In GPAW 26.7.0, with PBE, the density and longitudinal speed of sound were calculated for 9 crystals that contain carbon, and the table reports the results.

| crystal | structure | density (g/cm³) | longitudinal speed of sound (km/s) |
|---|---|---|---|
| NbTlC2 | P6_3mc | 8.079 | 4.3 |
| Ge7C | P-43m | 5.234 | 5.1 |
| Ge3C | P-4m2 | 5.430 | 5.6 |
| Sc3TlC | Pm-3m | 6.206 | 5.8 |
| Sc3GaC | Pm-3m | 4.008 | 7.4 |
| GeC | zinc blende | 5.715 | 8.1 |
| Sc3AlC | Pm-3m | 3.156 | 8.2 |
| Si3GeC4 | P-43m | 3.881 | 10.6 |
| SiC | P6_3mc | 3.152 | 12.1 |

Among these crystals, NbTlC2 has the highest density, at 8.079 g/cm³, while SiC has the lowest, at 3.152 g/cm³. Taken over the whole table, a lower longitudinal speed of sound is mostly found together with a higher density.

With a density of 6.206 g/cm³, Sc3TlC exceeds Ge7C (5.234 g/cm³) in this respect, yet the longitudinal speed of sound of Sc3TlC, 5.8 km/s, is higher than that of Ge7C, 5.1 km/s. Although the density of Sc3AlC (3.156 g/cm³) is close to that of SiC (3.152 g/cm³), the longitudinal speeds of sound are clearly apart, 8.2 km/s and 12.1 km/s. Densities here may be slightly too low, since PBE usually gives volumes slightly larger than measured.